# Computed volume per atom and net spin moment per atom for crystals that contain oxygen

I computed the volume per atom and net spin moment per atom of 11 crystals that contain oxygen at the PBE+U level with VASP 6.6.1, and the table below summarizes the values.

```
crystal                volume per atom (Å³)  net moment per atom (μB)
Li8Cr2Cu3O10 (P1)                     10.28                     0.043
VSbO4 (I4_1md)                        11.54                     0.333
Sr2MnRuO6 (I4/m)                      12.44                     0.130
CoCu5O4 (Aea2)                        12.49                     0.267
Sr2GdMn3O7 (Pmmm)                     14.02                     1.538
Ba3MnRe2O9 (P6_3/mmc)                 14.33                     0.000
BaCdFe4O8 (Imm2)                      14.54                     0.000
NaNiW2O8 (P-3m1)                      15.65                     0.083
MnAg4O3 (Ama2)                        15.84                     0.000
K2NaNi2O4 (C2/c)                      17.05                     0.333
K5VFe2O6 (I-42d)                      19.09                     0.429
```

The volumes per atom show no clear dependence on the net spin moments per atom in this table.

Some of the crystals considered here exist only on paper, and these calculations do not establish whether they can be made.